For this table we took 6 crystals with the fluorite structure that contain silicon and ran LDA calculations in GPAW 26.7.0 to get their minimum optical phonon frequency and density. Mean atomic mass was taken straight from the formula rather than from the calculations.

| crystal | min. optical phonon at Γ (cm⁻¹) | mean atomic mass (u) | density (g/cm³) |
|---|---|---|---|
| TiSi2 | 199 | 34.7 | 3.48 |
| NiSi2 | 314 | 38.3 | 4.96 |
| CoSi2 | 346 | 38.4 | 5.18 |
| PdSi2 | 252 | 54.2 | 5.76 |
| RuSi2 | 265 | 52.4 | 5.93 |
| PtSi2 | 256 | 83.8 | 8.84 |

Here density did not follow minimum optical phonon frequency in either direction in any clear way. For minimum optical phonon frequency, the range ran from 199 cm⁻¹ for TiSi2 up to 346 cm⁻¹ for CoSi2. For PdSi2 and PtSi2 the minimum optical phonon frequency was practically the same (252 cm⁻¹ and 256 cm⁻¹), while the density was not, with 5.76 g/cm³ for PdSi2 and 8.84 g/cm³ for PtSi2. In the series NiSi2 314 cm⁻¹, PdSi2 252 cm⁻¹, PtSi2 256 cm⁻¹, with only one element changed down a group, the minimum optical phonon frequency did not rise or fall all the way through.